Each row is one of 9 crystals of space group P2_1/m that contain selenium. The columns give the volume per atom, lattice parameter b and band gap. These are calculated values, obtained with optB88-vdW in CP2K.

```
crystal   volume per atom (Å³)  b (Å)  band gap (eV)
Mo2SeS3                  19.35  3.243            0.8
HfSeS                    24.21  3.704            0.8
SnSeS                    25.54  3.849            0.6
ZrSeS                    24.65  3.745            0.6
Mo2Te3Se                 26.18  3.493            0.0
W2Te3Se                  26.31  3.502            0.0
Re2Te3Se                 25.77  3.523            0.0
Ti2Te3Se                 27.52  3.753            0.0
GeSeS                    22.15  3.584            0.0
```

The table shows a trend. Where the band gap is larger, the volume per atom is mostly smaller. One exception is SnSeS. It has a larger band gap than GeSeS (0.6 eV against 0.0 eV), but its volume per atom is larger (25.54 Å³ against 22.15 Å³). Ti2Te3Se has the largest volume per atom in the table, 27.52 Å³. Mo2SeS3 has the smallest volume per atom, 19.35 Å³.